The table below gives effective electron mass and band gap for 10 crystals that contain aluminium. All values were obtained from mBJ calculations carried out in VASP. The calculations start from structures that had been relaxed with PBE. Whether each of these crystals can actually be made is not shown by such calculations. Some of them are known only on paper.

| crystal | electron mass (mₑ) | band gap (eV) |
|---|---|---|
| Al2GaIn2Sb5 (Cm) | 0.1 | 0.77 |
| Al8Bi2Sb3As3 (Fmm2) | 0.1 | 1.13 |
| Al5AgSe8 (F-43m) | 0.2 | 1.00 |
| Al6SbAs4P (R3) | 0.2 | 2.16 |
| Al2InBN4 (Pm) | 0.3 | 2.88 |
| Sc3AlGa4S12 (R3) | 0.4 | 2.16 |
| Al2SiGeO7 (Cm) | 0.5 | 5.34 |
| YSc4Al4InN10 (P-1) | 0.6 | 1.91 |
| AlF3 (R-3c) | 0.6 | 11.18 |
| AlGaN2O8 (C2) | 0.8 | 6.88 |

Of all entries, AlF3 shows the largest band gap and Al2GaIn2Sb5 the smallest, at 11.18 eV and 0.77 eV respectively. In general, the band gap is larger where the effective electron mass is larger, with some exceptions. YSc4Al4InN10 runs against this trend. Its effective electron mass is larger than that of Al2InBN4 (0.6 mₑ against 0.3 mₑ), yet its band gap is smaller (1.91 eV against 2.88 eV). Averaged over the 3 crystals that contain antimony, the band gap is 1.35 eV. For the remaining crystals, the average is 4.48 eV.